### Calculated values: density and lattice parameter a of crystals of space group F-43m that contain chlorine

For 6 crystals of space group F-43m that contain chlorine, the table gives the density and lattice parameter a as calculated with PBEsol in ABINIT.

<table>
<tr><th>crystal</th><th>density (g/cm³)</th><th>a (Å)</th></tr>
<tr><td>CsRbTl2Cl6</td><td>4.17</td><td>11.02</td></tr>
<tr><td>CsRbScTlCl6</td><td>3.48</td><td>10.91</td></tr>
<tr><td>CsRbIn2Cl6</td><td>3.43</td><td>10.86</td></tr>
<tr><td>CsRbAl2Cl6</td><td>2.94</td><td>10.31</td></tr>
<tr><td>CsRbZrCl6</td><td>3.23</td><td>10.25</td></tr>
<tr><td>RbKTiCl6</td><td>2.70</td><td>9.82</td></tr>
</table>

The lattice parameter a is largest for CsRbTl2Cl6 (11.02 Å) and smallest for RbKTiCl6 (9.82 Å). Crystals with a higher density tend to have a larger lattice parameter a. Against this tendency, CsRbZrCl6 has a higher density than CsRbAl2Cl6 (3.23 g/cm³ and 2.94 g/cm³) and still a smaller lattice parameter a (10.25 Å and 10.31 Å).

The calculations leave open whether all of these crystals can be made, and some of them exist only on paper.